Take 6 crystals of space group P3m1. Their density and density of states near the Fermi level, as listed below, were obtained from rev-vdW-DF2 calculations in CP2K. Keep in mind that the mean atomic mass is not computed. It is fixed by the formula.

```
crystal    mean atomic mass (u)  density (g/cm³)  DOS within 0.2 eV of the Fermi level (states/eV per atom)
HfSnTe4                  134.60             6.79                                                       0.35
ZrSnTe4                  120.06             6.05                                                       0.41
TiSnTe4                  112.83             6.01                                                       0.58
MoSnSe2S2                 72.79             5.54                                                       0.30
Ge2Se3S                   69.04             5.07                                                       0.25
InBPN                     42.65             5.07                                                       0.31
```

In the table, TiSnTe4 has the highest density of states near the Fermi level. That value is 0.58 states/eV per atom. At the other end sits Ge2Se3S, with 0.25 states/eV per atom. The density and the density of states near the Fermi level tend to move together. A higher density usually comes with a higher density of states near the Fermi level. There can be exceptions. Not every pair follows this. For HfSnTe4, the density is 6.79 g/cm³, above the 6.01 g/cm³ of TiSnTe4. But the density of states near the Fermi level of HfSnTe4 is 0.35 states/eV per atom, which is lower than the 0.58 states/eV per atom of TiSnTe4.